The calculations used vdW-DF in SIESTA 5.4.2 and cover 10 films with (100) faces. For each, the table gives the density of states near the Fermi level and work function. The crystal structures had been relaxed beforehand with a different method, PBE.

| crystal | crystal structure | film | DOS within 0.2 eV of the Fermi level (states/eV per atom) | work function (eV) |
|---|---|---|---|---|
| TaVP2(100) | Imm2 | 6.5 Å | 0.833 | 4.652 |
| TiPdSi2(100) | Pmn2_1 | 3.9 Å | 0.800 | 4.354 |
| Al3Co5Cu5Sn2(100) | – | 7 Å, Sn at the surface | 0.870 | 4.182 |
| VAl3(100) | I4/mmm | 5.7 Å | 0.701 | 4.161 |
| Al5As2N3(100) | I-4m2 | 5.3 Å | 0.102 | 4.091 |
| Al3In2Co5Cu5(100) | – | 7 Å, In at the surface | 0.894 | 4.065 |
| TaWN2(100) | Imm2 | 4.4 Å | 0.837 | 3.889 |
| Ti2Al3Co5Cu5(100) | – | 7 Å, Ti at the surface | 0.793 | 3.623 |
| ZrHfSi2(100) | P2_1/m | 5.3 Å | 0.617 | 3.593 |
| TaW(100) | Cmmm | 8.1 Å | 1.039 | 3.412 |

TaVP2(100) shows the largest work function, 4.652 eV. At the other end, TaW(100) has the smallest work function, 3.412 eV. In this table, the density of states near the Fermi level and the work function show no clear relation.